Here we look at 16 crystals of two elements. Their formation energy, bulk modulus and density were calculated with PBEsol, using VASP, and are collected in the table.

| crystal | structure | formation energy (eV/atom) | bulk modulus (GPa) | density (g/cm³) |
|---|---|---|---|---|
| CuIr3 | Cu3Au type | 0.23 | 321.06 | 19.54 |
| W3Mo | Fm-3m | −0.01 | 315.65 | 17.21 |
| CrW3 | Fm-3m | 0.06 | 309.08 | 17.07 |
| LaPt2 | cubic Laves | −1.08 | 165.74 | 15.14 |
| ZrPt | CsCl type | −0.92 | 184.32 | 13.06 |
| HfZn3 | Cu3Au type | −0.20 | 115.67 | 9.91 |
| SrRh2 | cubic Laves | −0.20 | 124.82 | 8.79 |
| ZrAg | P4/mmm | −0.07 | 115.07 | 8.73 |
| Bi4Se3 | R-3m | −0.27 | 42.44 | 8.60 |
| YSn3 | Cu3Au type | −0.52 | 65.31 | 7.37 |
| La4O | Pm-3m | −1.19 | 53.26 | 7.15 |
| AlNi | WC type | −0.48 | 157.03 | 5.84 |
| SiAs2 | Pa-3 | −0.01 | 90.52 | 5.39 |
| Ti3N2 | R-3m | −1.67 | 213.60 | 5.21 |
| MgH2 | Pnma | −0.16 | 66.18 | 1.80 |
| LiC | Immm | 0.05 | 44.28 | 1.38 |

The density ranges from 1.38 g/cm³ for LiC up to 19.54 g/cm³ for CuIr3. On the whole, a higher density goes with a higher bulk modulus in this table. A case that runs against it is ZrAg, whose density of 8.73 g/cm³ exceeds the 5.21 g/cm³ of Ti3N2, while its bulk modulus of 115.07 GPa is lower than the value for Ti3N2, 213.60 GPa.